Maximum zone-centre phonon frequency without LO shift and volume per atom of crystals of three elements

Listed here are 11 crystals of three elements, each with its maximum zone-centre phonon frequency without LO shift and volume per atom as calculated in CP2K 2026.2 at the rev-vdW-DF2 level.

```
crystal    structure  max. phonon at Γ, no LO shift (cm⁻¹)  volume per atom (Å³)
MoSnTe4         P3m1                                   214                  30.0
Ge2Sb2Te5      P-3m1                                   180                  31.2
Ga3AlAs4       I-42m                                   348                  23.7
GeSn4C3         Amm2                                   524                  19.9
WMoS4          P-6m2                                   465                  17.9
Sc3TlC         Pm-3m                                   442                  18.6
ZnIn2Ag      Heusler                                    86                  21.8
AlGeTe3        P-31m                                   279                  30.7
ZrSiC2          Pmm2                                  1045                  12.6
Hg4Se3S        P-43m                                   225                  29.7
PtReS4          C2/m                                   373                  18.4
```

Looking at the maximum zone-centre phonon frequency without LO shift, the values span from 86 cm⁻¹ for ZnIn2Ag to 1045 cm⁻¹ for ZrSiC2. On the whole, the maximum zone-centre phonon frequency without LO shift runs against the volume per atom: where the volume per atom is larger, the maximum zone-centre phonon frequency without LO shift tends to be lower. The tendency does not hold for AlGeTe3 and ZnIn2Ag. Although the volume per atom of AlGeTe3 is larger (30.7 Å³ against 21.8 Å³), its maximum zone-centre phonon frequency without LO shift is higher than that of ZnIn2Ag (279 cm⁻¹ against 86 cm⁻¹). The same happens with GeSn4C3 and PtReS4: although the volume per atom of GeSn4C3 is larger (19.9 Å³ compared with 18.4 Å³), the maximum zone-centre phonon frequency without LO shift of GeSn4C3 is higher, at 524 cm⁻¹ against 373 cm⁻¹ for PtReS4. Taken as a group, the 3 crystals that contain carbon have a mean maximum zone-centre phonon frequency without LO shift of 670 cm⁻¹, the others one of 271 cm⁻¹.